# Maximum atomic spin moment and density in a set of crystals that contain fluorine

The table below lists the maximum atomic spin moment and density of 13 crystals that contain fluorine, as calculated with r2SCAN in VASP. The column with the mean atomic mass requires no calculation, since it is determined by the formula alone.

```
crystal,max. spin moment of an atom (μB),density (g/cm³),mean atomic mass (u)
TlCoF3 (P4/mmm),2.7,7.675,64.1
MnTlF3 (cubic perovskite),4.6,6.918,63.3
CaFeSbF (P4/nmm),3.0,5.258,59.2
Cs4MnNi3F12 (R-3m),4.6,5.098,49.5
BaCoF4 (Cmc2_1),2.8,5.082,45.4
HfTiF6 (Fm-3m),1.6,4.153,42.5
Rb2CoF6 (Fm-3m),3.5,3.784,38.2
NaVAgF6 (F-43m),1.0,3.329,32.9
K2CuF4 (P2_1/c),0.7,3.232,31.1
K4MgNi3F12 (Im-3m),1.8,3.804,29.2
NiF3 (R-3c),1.0,4.535,28.9
K2CoF6 (Fm-3m),3.5,3.122,27.9
CrF3 (R-3c),2.9,3.935,27.2
```

In general, a higher density goes together with a higher mean atomic mass. NiF3 and Rb2CoF6 form an exception: with density values of 4.535 g/cm³ and 3.784 g/cm³, the mean atomic mass of NiF3 (28.9 u) is lower than that of Rb2CoF6 (38.2 u). That Rb2CoF6 is less dense than NiF3, even with heavier atoms, follows from the greater room its atoms take up: the volume per atom is 16.8 Å³ for Rb2CoF6 and 10.6 Å³ for NiF3. Separating the 3 crystals that contain potassium from the others gives mean densities of 3.386 g/cm³ and 4.977 g/cm³, respectively. The density is highest for TlCoF3, at 7.675 g/cm³, and lowest for K2CoF6, at 3.122 g/cm³.